For 7 crystals that contain fluorine, the table gives band gaps as calculated with LDA in GPAW. These calculations use structures previously relaxed with PBE. The mean atomic mass needs no calculation beyond the formula.

```
crystal    structure  mean atomic mass (u)  band gap (eV)
MgF2          rutile                  20.8          6.390
LiAlF4          R-3m                  18.3          6.159
MgPb2F6        P-3m1                  61.4          4.324
LiInF4          R-3m                  33.0          3.621
Al4As3F3          Cm                  39.0          1.651
Ca2SbF          R-3m                  55.2          0.727
MgPt3N3F3         Pm                  70.9          0.000
```

A larger band gap tends to go with a lower mean atomic mass. Compare MgPb2F6 with Al4As3F3: band gap 4.324 eV against 1.651 eV, mean atomic mass 61.4 u against 39.0 u. The band gap of MgPb2F6 is larger, and still its mean atomic mass is higher.